Crystals that contain zirconium: computed volume per atom and density

The following table holds the volume per atom and density of 18 crystals that contain zirconium. All values come from calculations with PET-OMAD-S in UPET.

```
crystal               volume per atom (Å³)  density (g/cm³)
Zr2Ta3Si2C3 (R3m)                    13.94            9.737
Zr4As4C (I4/mmm)                     25.69            4.859
ZrHf3As3C (Amm2)                     17.62           10.172
MgZr2PbS6 (Pmm2)                     27.17            3.706
Zr2TiNbSi4 (Pm)                      16.05            5.633
ZrHf3N4 (C2/m)                       11.47           12.355
ZrAs2 (Pnma)                         18.64            7.160
ZrSi2Ge2SnN8 (Pm)                    13.07            4.749
ZrCuPb (P6_3/mmc)                    19.05           10.516
ZrHfS4 (P2_1/c)                      21.63            5.091
Ba2ZrHfO6 (R-3m)                     14.48            7.346
ZrHf2TiN4 (P2/m)                     11.02           10.403
ZrTiO4 (Cm)                          13.30            4.225
ZrC (P6_3/mmc)                       15.18            5.648
ZrHfNb3CN4 (Imm2)                    11.09            9.232
Zr2Hf2Si4SeS3 (I4mm)                 16.74            6.836
ZrHfTa2W2 (Pmma)                     18.77           14.732
ZrHfV4 (Cm)                          15.79            8.298
```

For these crystals, knowing the volume per atom tells us little about the density. The density follows from two numbers: the mean atomic mass in u and the volume per atom in Å³. Their quotient, multiplied by 1.6605, is the density in g/cm³. Among the crystals, ZrHfTa2W2 reaches the highest density with 14.732 g/cm³, while MgZr2PbS6 shows the lowest density with 3.706 g/cm³.